### Summary of defect formation energy and maximum atomic spin moment across point defects in crystals that contain silicon

The table below gives the defect formation energy and maximum atomic spin moment of 19 point defects in crystals that contain silicon, all calculated with PBEsol in Quantum ESPRESSO.

| crystal | crystal structure | defect | defect formation energy (eV) | max. spin moment of an atom (μB) |
|---|---|---|---|---|
| Si3GeO8 | C2 | Si vacancy (site 2 of 2), cell of 47 atoms | 16.28 | 0.70 |
| ZrSiO4 | I4_1/amd | Si vacancy, cell of 35 atoms | 15.34 | 0.79 |
| ZrSi3O8 | P3 | Si vacancy (site 3 of 3), cell of 35 atoms | 14.85 | 0.37 |
| Al2SiO5 | Pnma | Al vacancy (4-fold site), cell of 31 atoms | 12.91 | 0.59 |
| Al2Ga2SiO8 | C2/m | Al vacancy, cell of 25 atoms | 12.67 | 0.52 |
| LiSi2N3 | Cmc2_1 | Si vacancy, cell of 35 atoms | 11.67 | 0.88 |
| Li2SiO3 | Cmc2_1 | Li-on-Si antisite, cell of 36 atoms | 10.18 | 0.80 |
| SiGe5N8 | Pm | Ge vacancy (site 3 of 5), cell of 27 atoms | 9.35 | 0.78 |
| Ge2SiN4 | Cc | Ge vacancy (site 2 of 2), cell of 27 atoms | 8.32 | 0.46 |
| Mg2SiSnN4 | I-4 | Sn vacancy, cell of 31 atoms | 7.65 | 0.51 |
| Si3N4 | P31c | N interstitial, cell of 29 atoms | 7.03 | 0.23 |
| VSiC2 | P3m1 | V vacancy (site 1 of 2), cell of 31 atoms | 4.58 | 0.03 |
| SiO2 | P4_12_12 | Cu interstitial, cell of 25 atoms | 4.16 | 0.20 |
| LaMnSi | P4/nmm | Si vacancy, cell of 23 atoms | 3.52 | 2.10 |
| SiGe | P3m1 | Ge vacancy (site 1 of 3), +1.5% biaxial strain in the (0001) plane, cell of 23 atoms | 3.20 | 0.01 |
| Ni6SiGe | P4/mmm | Ni-on-Ge antisite, cell of 32 atoms | 1.95 | 0.67 |
| CoNiSi4 | P4/mmm | Co-on-Si antisite, cell of 24 atoms | 1.42 | 1.40 |
| FeCo2Si | Heusler | Fe vacancy, cell of 31 atoms | 0.40 | 2.80 |
| VNiSi | half-Heusler | Ni interstitial, cell of 25 atoms | -0.22 | 0.66 |

Of all the crystals here, the Fe vacancy in FeCo2Si has the largest maximum atomic spin moment (2.80 μB) and the Ge vacancy in SiGe the smallest (0.01 μB). The defect formation energy and the maximum atomic spin moment seem to vary quite independently of each other in these crystals.

Each defect is neutral, and its energy is taken relative to the pure elements for the atoms exchanged.